**Computed work function and mean nearest-neighbour distance across films with (110) faces**

The table covers 17 films with (110) faces. Each row gives work function and mean nearest-neighbour distance as calculated with PBE, using Quantum ESPRESSO.

```
crystal	crystal structure	film	work function (eV)	mean nearest-neighbour distance (Å)
LaC2(110)	I4/mmm	8.4 Å	2.451	1.7464
ZrTi2N3(110)	I4/mmm	4.4 Å	2.465	2.1004
HfTi2CN2(110)	I4/mmm	4.4 Å	2.741	2.1009
LiInO(110)	P4/mmm	4.3 Å	3.738	2.1266
Ba2CaOsO6(110)	Fm-3m	9.0 Å	3.593	2.1409
HfN(110)	rock salt	12.8 Å	3.771	2.2135
TiVSi4(110)	F222	6.1 Å	4.224	2.4563
TiCo(110)	CsCl type	8.4 Å	4.079	2.4817
Al2CoRh(110)	P4/mmm	6.2 Å	4.790	2.4867
Al5Ni2Cu3(110)	P4/mmm	8.3 Å	4.606	2.5037
Fe2NiPt(110)	Pmmm	6.4 Å	4.938	2.5226
TiNbGe4(110)	F222	4.4 Å	4.133	2.5468
LiCuPd2(110)	Heusler	10.6 Å	4.556	2.5672
Ir(110)	fcc	8.2 Å	4.966	2.6263
Pt4Ru(110)	I4/mmm	3.9 Å	5.616	2.6301
CdRh2Pb3(110)	Fmm2	10.0 Å	4.029	2.7725
InBi(110)	zinc blende	12.1 Å	4.107	2.9478
```

The mean nearest-neighbour distance ranges from 1.7464 Å for LaC2(110) up to 2.9478 Å for InBi(110). On the whole, the work function rises with the mean nearest-neighbour distance: where the mean nearest-neighbour distance is larger, the work function tends to be larger too.

CdRh2Pb3(110) and Al2CoRh(110) go against this: CdRh2Pb3(110) has the larger mean nearest-neighbour distance (2.7725 Å against 2.4867 Å), yet its work function is smaller, 4.029 eV against 4.790 eV. Compare ZrTi2N3(110) and LiInO(110). Their mean nearest-neighbour distance is nearly equal, 2.1004 Å against 2.1266 Å, yet the work function is 2.465 eV for the one and 3.738 eV for the other.